Zirconium-doped crystals and their computed maximum gap near the Fermi level, distance to the site's neighbours and change in volume per atom

This table covers 18 zirconium-doped crystals. The columns give maximum gap near the Fermi level, distance to the site's neighbours and change in volume per atom, calculated with PBEsol using VASP.

| crystal | crystal structure | defect | max. gap near the Fermi level (eV) | mean distance to neighbours (Å) | change in volume (%) |
|---|---|---|---|---|---|
| Y3InN4 | R-3m | Zr-doped, cell of 32 atoms | 0.725 | 2.29 | -1.3 |
| La2AlGaO6 | I4/m | Zr-doped, cell of 40 atoms | 3.054 | 2.64 | -1.3 |
| LuYF6 | P2/m | Zr-doped, cell of 32 atoms | 6.388 | 2.22 | -1.1 |
| LuNiSb | half-Heusler | Zr-doped, cell of 24 atoms | 0.336 | 2.60 | -0.7 |
| LuYO3 | P3m1 | Zr-doped, +1% biaxial strain in the (0001) plane, cell of 30 atoms | 3.834 | 2.13 | -0.6 |
| Ba2TaBiO6 | R-3 | Zr-doped, cell of 40 atoms | 2.196 | 2.08 | 0.1 |
| Hf2Si3C5 | P3m1 | Zr-doped, cell of 40 atoms | 1.072 | 2.11 | 0.2 |
| YSc4InN6 | C2/m | Zr-doped, cell of 36 atoms | 0.666 | 2.25 | 0.2 |
| Sc3InN4 | I4/mmm | Zr-doped, cell of 32 atoms | 0.570 | 2.22 | 0.3 |
| HfTiO4 | Pmc2_1 | Zr-doped, cell of 24 atoms | 2.741 | 2.02 | 0.4 |
| HfO2 | P2_1/c | Zr-doped, cell of 24 atoms | 3.874 | 2.15 | 0.4 |
| Hf3TiO8 | I-42m | Zr-doped, cell of 24 atoms | 3.369 | 2.05 | 0.4 |
| Ga2In3N5 | Cm | Zr-doped, cell of 30 atoms | 0.460 | 2.07 | 0.7 |
| LaYTa2O8 | C2 | Zr-doped, cell of 24 atoms | 3.933 | 2.02 | 0.8 |
| NbCuO3 | R-3c | Zr-doped, cell of 40 atoms | 0.571 | 2.09 | 1.0 |
| LiNbZnO4 | P4_322 | Zr-doped, cell of 28 atoms | 3.003 | 2.09 | 1.1 |
| BaSrTi2O6 | Cm | Zr-doped, cell of 30 atoms | 2.170 | 2.07 | 2.9 |
| TiO2 | P2_1/c | Zr-doped, cell of 24 atoms | 2.347 | 2.11 | 3.0 |

- On the whole, the change in volume per atom drops as the distance to the site's neighbours rises.
- The tendency does not hold for Zr-doped TiO2 and Zr-doped HfTiO4. Zr-doped TiO2 has a larger distance to the site's neighbours (2.11 Å vs. 2.02 Å). Its change in volume per atom is nonetheless larger (3.0 % vs. 0.4 %).
- For the 3 crystals that contain lutetium, the mean distance to the site's neighbours is 2.32 Å. For the rest it is 2.15 Å.
- A similar distance to the site's neighbours does not mean a similar change in volume per atom. Zr-doped NbCuO3 and Zr-doped BaSrTi2O6 have 2.09 Å and 2.07 Å, but 1.0 % and 2.9 %.